### Calculated bulk modulus and volume per atom for crystals of four elements

This table gives calculated bulk modulus and volume per atom of 11 crystals of four elements. The calculations were done with PET-MAD-S 1.6 in UPET.

| crystal | structure | bulk modulus (GPa) | volume per atom (Å³) |
|---|---|---|---|
| NaLiGa2Te4 | P-42c | 29 | 31.9 |
| Al2GaInSe6 | P-3m1 | 36 | 24.4 |
| CdSnPbTe3 | P3m1 | 42 | 31.8 |
| AlGa4Sb4P | Cm | 53 | 27.1 |
| Al5GaSb4As2 | Pm | 55 | 27.1 |
| MgCdHg2S4 | Pmm2 | 57 | 25.0 |
| ScAl2Ga3As6 | P31m | 65 | 23.9 |
| Mg2Zn2H5F3 | Cm | 73 | 10.0 |
| PdPtSiGe | Pmc2_1 | 148 | 15.6 |
| Zr2Nb2Si3Ge | Pm | 152 | 16.6 |
| ScAl2In3N6 | P31m | 163 | 13.5 |

The bulk modulus ranges from 29 GPa for NaLiGa2Te4 to 163 GPa for ScAl2In3N6. Bulk modulus and volume per atom mostly change in opposite directions, with higher bulk moduli going along with smaller volumes per atom. Al5GaSb4As2 and Al2GaInSe6 go against this. Al5GaSb4As2 has the higher bulk modulus (55 GPa against 36 GPa), yet its volume per atom, 27.1 Å³, is larger than that of Al2GaInSe6, 24.4 Å³. The 5 crystals that contain gallium have a mean bulk modulus of 48 GPa, the others one of 106 GPa. Whether every crystal listed here can actually be made is not settled by these calculations. Some of them are known only on paper.